Density of states near the Fermi level and work function across films with (010) faces

The table lists 12 films with (010) faces with their density of states near the Fermi level and work function. I calculated all values with PBEsol in VASP 6.6.1.

| crystal | crystal structure | film | DOS within 0.2 eV of the Fermi level (states/eV per atom) | work function (eV) |
|---|---|---|---|---|
| Ti2AlPt2Si3(010) | – | 11 Å, Al at the surface | 0.746 | 4.15 |
| Si2Ge3Pb(010) | Imm2 | 6.1 Å | 0.273 | 4.75 |
| SiC(010) | Cm | 7.2 Å | 0.225 | 4.78 |
| NiPdSiGe(010) | Pmc2_1 | 17.8 Å | 0.403 | 4.33 |
| CoNiGe2(010) | Pmn2_1 | 15.9 Å | 0.659 | 4.74 |
| Ru2P(010) | Pnma | 3.8 Å | 1.258 | 4.87 |
| TaNb3AsP3(010) | Cm | 6.7 Å | 0.622 | 4.70 |
| MoP2(010) | Cmc2_1 | 11.1 Å | 0.262 | 4.83 |
| Ta2WCN2(010) | Amm2 | 17.5 Å | 0.262 | 4.26 |
| TiGe2(010) | Fddd | 8.5 Å | 0.531 | 4.48 |
| FeMo(010) | Cmme | 6.3 Å | 0.969 | 4.73 |
| TiCoMo(010) | Ima2 | 11.7 Å | 1.188 | 3.77 |

The density of states near the Fermi level is highest for Ru2P(010) and lowest for SiC(010), at 1.258 states/eV per atom and 0.225 states/eV per atom respectively. Sorting by work function does not bring the density of states near the Fermi level into any recognisable order. For SiC(010) and CoNiGe2(010), a near match in work function (4.78 eV, 4.74 eV) comes with a clear gap in density of states near the Fermi level (0.225 states/eV per atom, 0.659 states/eV per atom).